For 11 crystals that contain indium, the Young's modulus, elastic constant C12 and mean nearest-neighbour distance given below were calculated with PET-OMat-S+D3(BJ) using UPET 0.3.1.

| crystal | Young's modulus (GPa) | C12 (GPa) | mean nearest-neighbour distance (Å) |
|---|---|---|---|
| NbInC2 (P6_3mc) | 109.1 | 141 | 2.061 |
| LiInS2 (I-42d) | 44.7 | 34 | 2.412 |
| AlInS3 (R3c) | 89.4 | 72 | 2.417 |
| AlGaIn2P4 (P-4m2) | 94.7 | 33 | 2.418 |
| Ga7InTe3Se5 (P3m1) | 41.7 | 21 | 2.533 |
| In2AsP (P3m1) | 71.0 | 44 | 2.580 |
| Ga5InBi3As3 (P3m1) | 58.8 | 39 | 2.586 |
| AlIn3Sb3P (R3m) | 60.3 | 33 | 2.589 |
| In4As3P (R3m) | 68.8 | 37 | 2.610 |
| InSe (P-6m2) | 38.2 | 24 | 2.664 |
| AlGaIn2Sb4 (P-4m2) | 55.1 | 21 | 2.715 |

Crystals with a higher elastic constant C12 generally have a higher Young's modulus. Ga5InBi3As3 departs from this: its elastic constant C12 is higher than that of AlGaIn2P4 (39 GPa against 33 GPa), yet its Young's modulus is lower (58.8 GPa against 94.7 GPa).